The table below lists the density of states near the Fermi level and work function of 11 films that contain silicon, as calculated with BLYP in SIESTA. Prior to these calculations, PBEsol had been used to relax the crystal structures.

```
crystal          crystal structure                     film  DOS within 0.2 eV of the Fermi level (states/eV per atom)  work function (eV)
CoCuSi4(11-20)                R-3m                    5.8 Å                                                       0.52                 4.5
ZrTiSi2(010)                P2_1/m                    3.7 Å                                                       0.74                 3.4
TiTaSi4(010)                  Amm2                    7.1 Å                                                       0.47                 4.0
Ni2RuSi6(10-10)              P-3m1                   13.3 Å                                                       0.32                 4.3
Ni2SiGe(010)                Pmc2_1                    5.6 Å                                                       0.64                 3.9
TiSi(001)                     Pnma                    9.9 Å                                                       0.85                 3.4
IrSi2(111)                       –  10 Å, Si at the surface                                                       0.61                 4.6
HfTiSi4(010)                  Amm2                    5.4 Å                                                       0.76                 3.9
CoNiSi4(101)                P4/mmm                    9.2 Å                                                       0.22                 4.5
VSi2(0001)                  P6_422                   10.5 Å                                                       0.62                 3.6
Ni4SiGe(010)                Pmn2_1                    5.0 Å                                                       0.75                 4.2
```

On the whole, where the density of states near the Fermi level was higher, the work function was smaller. This tendency did not hold for IrSi2(111) and Ni2RuSi6(10-10). Although IrSi2(111) had the higher density of states near the Fermi level (0.61 states/eV per atom against 0.32 states/eV per atom), its work function of 4.6 eV was larger than the 4.3 eV of Ni2RuSi6(10-10).